For 13 crystals of two elements, we calculated the density of states near the Fermi level, maximum atomic orbital moment and net spin moment per atom with r2SCAN+SOC in VASP 6.6.1, and the results are gathered in the table below. Before these calculations, the structures were relaxed with a different method, PBEsol. The mean atomic mass is not a calculated result. It follows directly from the chemical formula.

<table>
<tr><th>crystal</th><th>mean atomic mass (u)</th><th>DOS within 0.2 eV of the Fermi level (states/eV per atom)</th><th>max. orbital moment of an atom (μB)</th><th>net moment per atom (μB)</th></tr>
<tr><td>Fe3Co2 (I4/mmm)</td><td>57</td><td>0.42</td><td>0.06</td><td>2.4</td></tr>
<tr><td>MnS (rock salt)</td><td>43</td><td>0.34</td><td>0.00</td><td>2.4</td></tr>
<tr><td>MnSe (NiAs type)</td><td>67</td><td>0.50</td><td>0.01</td><td>2.2</td></tr>
<tr><td>CrS (NiAs type)</td><td>42</td><td>0.49</td><td>0.01</td><td>1.5</td></tr>
<tr><td>CoNi (P4/mmm)</td><td>59</td><td>0.73</td><td>0.07</td><td>1.3</td></tr>
<tr><td>CoNi (R-3m)</td><td>59</td><td>1.00</td><td>0.07</td><td>1.2</td></tr>
<tr><td>NbFe3 (Cu3Au type)</td><td>65</td><td>0.84</td><td>0.07</td><td>1.2</td></tr>
<tr><td>MnB (Cmcm)</td><td>33</td><td>0.29</td><td>0.01</td><td>1.0</td></tr>
<tr><td>CoNi5 (C2/m)</td><td>59</td><td>0.98</td><td>0.08</td><td>0.9</td></tr>
<tr><td>CoPd5 (C2/m)</td><td>99</td><td>1.01</td><td>0.09</td><td>0.6</td></tr>
<tr><td>NiPt (P4/mmm)</td><td>127</td><td>1.01</td><td>0.07</td><td>0.6</td></tr>
<tr><td>CeSi (Pnma)</td><td>84</td><td>2.19</td><td>0.29</td><td>0.5</td></tr>
<tr><td>CoCu5 (C2/m)</td><td>63</td><td>0.36</td><td>0.07</td><td>0.3</td></tr>
</table>

Averaged over the 3 crystals that contain manganese, the net spin moment per atom is 1.9 μB, compared with 1.1 μB for the remaining crystals. Crystals with a larger maximum atomic orbital moment mostly have a smaller net spin moment per atom, although this is a tendency rather than a strict rule. An exception appears with CoNi (P4/mmm) and MnB. The net spin moment per atom of CoNi (P4/mmm) is larger (1.3 μB, against 1.0 μB for MnB), even though CoNi (P4/mmm) has the larger maximum atomic orbital moment (0.07 μB, against 0.01 μB). We see the same kind of departure when comparing CoNi5 with CoCu5. Here CoNi5 has the larger maximum atomic orbital moment, 0.08 μB as opposed to 0.07 μB, and yet its net spin moment per atom (0.9 μB) is larger than that of CoCu5 (0.3 μB).